### Films that contain arsenic: band gap, ionisation energy and electron affinity

Below are 7 films that contain arsenic. Their band gap, ionisation energy and electron affinity were calculated with revPBE. The program was PySCF 2.15.1. The structures used here come from an earlier relaxation with PBE.

| crystal | crystal structure | film | band gap (eV) | ionisation energy (eV) | electron affinity (eV) |
|---|---|---|---|---|---|
| Al2GaAs2P(010) | – | 12 Å, P at the surface | 1.1 | 5.22 | 4.1 |
| Al2GaSbAs2(010) | – | 12 Å, Sb at the surface | 0.7 | 4.49 | 3.8 |
| Al2GaAs3(010) | – | 12 Å, As at the surface | 1.2 | 4.98 | 3.8 |
| AlInAsP(11-20) | P3m1 | 10.3 Å | 1.3 | 5.12 | 3.8 |
| InAs(110) | zinc blende | 19.7 Å | 0.3 | 4.66 | 4.3 |
| Al2GaSb2As(11-20) | P3m1 | 4.3 Å | 1.6 | 5.07 | 3.5 |
| GaInAsN(11-20) | P3m1 | 3.8 Å | 1.8 | 5.25 | 3.5 |

The band gap ranges from 0.3 eV for InAs(110) to 1.8 eV for GaInAsN(11-20). Crystals with a larger band gap mostly have a smaller electron affinity. The tendency does not hold for Al2GaAs2P(010) and Al2GaSbAs2(010). The band gap of Al2GaAs2P(010) is 1.1 eV, that of Al2GaSbAs2(010) is 0.7 eV. The electron affinity of Al2GaAs2P(010) is 4.1 eV, that of Al2GaSbAs2(010) is 3.8 eV, so it is larger for Al2GaAs2P(010).